Table of density of states near the Fermi level and work function for films that contain carbon

We calculated the density of states near the Fermi level and work function of 16 films that contain carbon with PBE, using GPAW. The table collects the results. Structure relaxation was done separately, with PBEsol.

| crystal | crystal structure | film | DOS within 0.2 eV of the Fermi level (states/eV per atom) | work function (eV) |
|---|---|---|---|---|
| MoC(10-10) | NiAs type | 10.0 Å | 0.40 | 4.46 |
| TaMoC2(11-20) | P-6m2 | 8.9 Å | 0.55 | 4.08 |
| TiTaC2(10-10) | R-3m | 5.4 Å | 0.63 | 4.21 |
| Si2GeSnC2(010) | Cm | 5.2 Å | 0.39 | 4.84 |
| Hf2TiC3(10-10) | P-3m1 | 5.5 Å | 0.50 | 3.70 |
| TaWC(11-20) | P3m1 | 4.6 Å | 0.82 | 3.80 |
| NbC(001) | rock salt | 4.4 Å | 0.36 | 3.36 |
| Co2C(100) | Pnnm | 10.8 Å | 1.19 | 4.67 |
| TiNb3C4(110) | – | 13 Å, Ti at the surface | 0.39 | 3.59 |
| W6C5(010) | C2/m | 13.7 Å | 0.45 | 4.63 |
| TiVCN(11-20) | R3m | 5.9 Å | 0.60 | 3.89 |
| Si13Sn2C5(11-20) | – | 8 Å, Sn at the surface | 0.26 | 3.96 |
| Ta2NbC3(110) | I4/mmm | 8.9 Å | 0.36 | 3.51 |
| TiNbC2(10-10) | R-3m | 3.6 Å | 0.38 | 3.60 |
| Si3C(11-20) | R3m | 8.2 Å | 0.29 | 4.65 |
| Ti2C(11-20) | R-3m | 7.6 Å | 1.03 | 3.09 |

The density of states near the Fermi level ranges from 0.26 states/eV per atom for Si13Sn2C5(11-20) up to 1.19 states/eV per atom for Co2C(100). In this table the work function and the density of states near the Fermi level show no clear relation. Averaged over the 3 crystals that contain silicon, the density of states near the Fermi level is 0.31 states/eV per atom. Over the remaining ones it is 0.59 states/eV per atom.